## Table of volume per atom and density for crystals of space group R-3m

We calculated the volume per atom and density of 9 crystals of space group R-3m with PBE, using the unnamed plane-wave code, and the results are given below. The mean atomic mass came from the formula, not from the calculations.

| crystal | volume per atom (Å³) | density (g/cm³) | mean atomic mass (u) |
|---|---|---|---|
| Cd8H | 21.09 | 7.9 | 100.0 |
| PbTe2 | 34.02 | 7.5 | 154.1 |
| Zr2In3 | 24.17 | 7.2 | 105.4 |
| CuI | 23.58 | 6.7 | 95.2 |
| Zr2Cl | 24.46 | 4.9 | 72.6 |
| Mg3Sn2N2 | 17.43 | 4.6 | 48.3 |
| Sc | 24.69 | 3.0 | 45.0 |
| Na3H2 | 18.32 | 1.3 | 14.2 |
| NaCa | 40.92 | 1.3 | 31.5 |

The values showed no evident connection between mean atomic mass and volume per atom. Of all entries, the volume per atom was largest for NaCa (40.92 Å³) and smallest for Mg3Sn2N2 (17.43 Å³).